The table holds 9 crystals of the NiAs type. It lists their lattice parameter a, net spin moment per atom, degree of spin polarisation near the Fermi level and density of states near the Fermi level. VASP 6.6.1 was used to compute these with PBE.

```
crystal	a (Å)	net moment per atom (μB)	degree of spin polarisation (%)	DOS within 0.2 eV of the Fermi level (states/eV per atom)
CoSe	3.6265	0.00	3	0.968
TiCu	4.0151	0.43	41	1.506
NiPd	2.6957	0.52	79	1.841
ZnCo	2.6042	0.67	64	1.071
MnN	2.8013	1.08	17	0.766
VSe	3.7548	1.12	52	0.738
ErS	3.8998	1.18	89	2.786
FePd	2.7191	1.61	66	0.838
MnPd	2.8762	2.13	48	0.666
```

There is no clear trend of the degree of spin polarisation near the Fermi level with the lattice parameter a in this table. The lattice parameter a ranges from 2.6042 Å to 4.0151 Å. The low end is ZnCo. The high end is TiCu. 3 crystals contain palladium. Their mean lattice parameter a is 2.7637 Å. The mean for the others is 3.4503 Å.